Crystals that contain cobalt: calculated shear modulus, mean nearest-neighbour distance and minimum optical phonon frequency

We calculated the shear modulus, mean nearest-neighbour distance and minimum optical phonon frequency of 17 crystals that contain cobalt with PET-OMat-S in UPET 0.3.1. The table gives the values.

```json
[
  {"crystal": "Al5Co2Ni3 (Cmmm)", "shear modulus (GPa)": 73.74, "mean nearest-neighbour distance (Å)": 2.477, "min. optical phonon at Γ (cm⁻¹)": 53},
  {"crystal": "Co2NiPtSi8 (R3m)", "shear modulus (GPa)": 47.38, "mean nearest-neighbour distance (Å)": 2.312, "min. optical phonon at Γ (cm⁻¹)": 54},
  {"crystal": "CoPtRu2Si8 (R3m)", "shear modulus (GPa)": 39.22, "mean nearest-neighbour distance (Å)": 2.391, "min. optical phonon at Γ (cm⁻¹)": 54},
  {"crystal": "LaNbCoAu (Amm2)", "shear modulus (GPa)": 24.42, "mean nearest-neighbour distance (Å)": 2.662, "min. optical phonon at Γ (cm⁻¹)": 69},
  {"crystal": "AlCoAg (P3m1)", "shear modulus (GPa)": 40.33, "mean nearest-neighbour distance (Å)": 2.540, "min. optical phonon at Γ (cm⁻¹)": 79},
  {"crystal": "CoRu7 (Pmmm)", "shear modulus (GPa)": 160.48, "mean nearest-neighbour distance (Å)": 2.608, "min. optical phonon at Γ (cm⁻¹)": 84},
  {"crystal": "Fe2CoNi8Pt (Amm2)", "shear modulus (GPa)": 88.97, "mean nearest-neighbour distance (Å)": 2.471, "min. optical phonon at Γ (cm⁻¹)": 86},
  {"crystal": "CoNi2Pd2 (I4mm)", "shear modulus (GPa)": 74.96, "mean nearest-neighbour distance (Å)": 2.561, "min. optical phonon at Γ (cm⁻¹)": 94},
  {"crystal": "Fe2CoNi2Pd3 (Amm2)", "shear modulus (GPa)": 77.00, "mean nearest-neighbour distance (Å)": 2.590, "min. optical phonon at Γ (cm⁻¹)": 95},
  {"crystal": "ZnCo6P4 (P-6m2)", "shear modulus (GPa)": 82.80, "mean nearest-neighbour distance (Å)": 2.267, "min. optical phonon at Γ (cm⁻¹)": 105},
  {"crystal": "MnCoPdPt (Pmmm)", "shear modulus (GPa)": 86.23, "mean nearest-neighbour distance (Å)": 2.685, "min. optical phonon at Γ (cm⁻¹)": 111},
  {"crystal": "TiCo3C (Pm-3m)", "shear modulus (GPa)": 66.18, "mean nearest-neighbour distance (Å)": 2.033, "min. optical phonon at Γ (cm⁻¹)": 114},
  {"crystal": "CoRu (Cm)", "shear modulus (GPa)": 134.57, "mean nearest-neighbour distance (Å)": 2.527, "min. optical phonon at Γ (cm⁻¹)": 114},
  {"crystal": "Mn2CoNi4Pt (Pmm2)", "shear modulus (GPa)": 89.08, "mean nearest-neighbour distance (Å)": 2.524, "min. optical phonon at Γ (cm⁻¹)": 119},
  {"crystal": "AlCoNiIr (F-43m)", "shear modulus (GPa)": 54.20, "mean nearest-neighbour distance (Å)": 2.531, "min. optical phonon at Γ (cm⁻¹)": 160},
  {"crystal": "NbCoNiRu (Pmmm)", "shear modulus (GPa)": 111.69, "mean nearest-neighbour distance (Å)": 2.645, "min. optical phonon at Γ (cm⁻¹)": 162},
  {"crystal": "CoCuRu (Imm2)", "shear modulus (GPa)": 83.70, "mean nearest-neighbour distance (Å)": 2.535, "min. optical phonon at Γ (cm⁻¹)": 165}
]
```

In this set, the mean nearest-neighbour distance was largest for MnCoPdPt, with 2.685 Å, and smallest for TiCo3C, with 2.033 Å. Comparing the shear modulus with the mean nearest-neighbour distance gave no clear pattern for the crystals in the table.

Whether all of these crystals can be made was not settled by these calculations. Some of them exist only on paper.